Below are the substitution energy, density of states near the Fermi level, change in volume per atom and distance to the site's neighbours of 6 point defects in crystals that contain beryllium. They come from PBEsol calculations in VASP.

| crystal | crystal structure | defect | substitution energy (eV) | DOS within 0.4 eV of the Fermi level (states/eV per atom) | change in volume (%) | mean distance to neighbours (Å) |
|---|---|---|---|---|---|---|
| TaBe2 | cubic Laves | Cu-doped, cell of 24 atoms | 0.47 | 0.5 | -2.77 | 2.699 |
| ZrBeB | P-6m2 | Sc-doped, cell of 24 atoms | 0.88 | 0.5 | 0.07 | 2.629 |
| Ta3BeGa | Cmmm | Al-doped, cell of 30 atoms | 0.36 | 0.5 | 0.18 | 2.660 |
| Be2Si2As3P | Pm | Ga-doped, cell of 32 atoms | -0.37 | 0.1 | 0.59 | 2.413 |
| HfBe2 | P6/mmm | Ga-doped, cell of 36 atoms | -0.92 | 0.6 | 1.15 | 2.243 |
| TiBe12 | I4/mmm | Sc-doped, cell of 52 atoms | 0.31 | 0.2 | 1.27 | 2.704 |

The change in volume per atom largely runs against the substitution energy. Crystals with a higher substitution energy mostly show a smaller change in volume per atom. An exception is Sc-doped ZrBeB. Its substitution energy of 0.88 eV is higher than the 0.47 eV of Cu-doped TaBe2. Its change in volume per atom of 0.07 % is larger than the -2.77 % of Cu-doped TaBe2. The substitution energy is highest for Sc-doped ZrBeB, at 0.88 eV, and lowest for Ga-doped HfBe2, at -0.92 eV. The energies are for neutral defects. Atoms are taken from or given to the pure elements.